For this exercise we take 16 crystals of space group Imm2 and tabulate their density, band gap and volume per atom, values that were calculated with r2SCAN using the unnamed code. The mean atomic mass is fixed by the formula, so it is not among the calculated results.

```
crystal     density (g/cm³)  band gap (eV)  volume per atom (Å³)  mean atomic mass (u)
Cd4HgTe4Se             6.05           0.62                34.001                123.96
ScInTeS2               3.59           1.96                32.513                 70.30
MgCdHg3Se5             6.55           0.30                28.722                113.33
Cu2SiTe3               5.72           0.00                26.028                 89.66
CdHg2S3                6.54           0.34                25.816                101.63
Zn3Hg2Se5              6.54           0.60                25.196                 99.22
Ga2InAsP2              4.76           1.17                22.749                 65.19
YTaO4                  4.22           4.97                21.903                 55.64
Si2GeSnC2              5.09           0.00                14.758                 45.26
AlCuAg                 7.67           0.00                14.319                 66.13
PtRu3                 14.86           0.00                13.925                124.57
NaLi3Cu4O4             4.04           1.57                12.390                 30.17
HfNb3O8                6.73           0.00                12.033                 48.77
ZrNb2CN2               7.68           0.00                11.419                 52.84
Sc3GaInN5              5.74           1.55                11.267                 38.94
Ta3WMoC5              13.55           0.00                10.815                 88.27
```

Averaging the band gap over the 3 crystals that contain oxygen gives 2.18 eV, compared with 0.50 eV for the rest. There is a general tendency for the band gap to be smaller in crystals whose density is higher, even if not every pair follows it. A case that runs against it is CdHg2S3, whose density of 6.54 g/cm³ exceeds the 5.09 g/cm³ of Si2GeSnC2, while its band gap of 0.34 eV is larger than the value for Si2GeSnC2, 0.00 eV.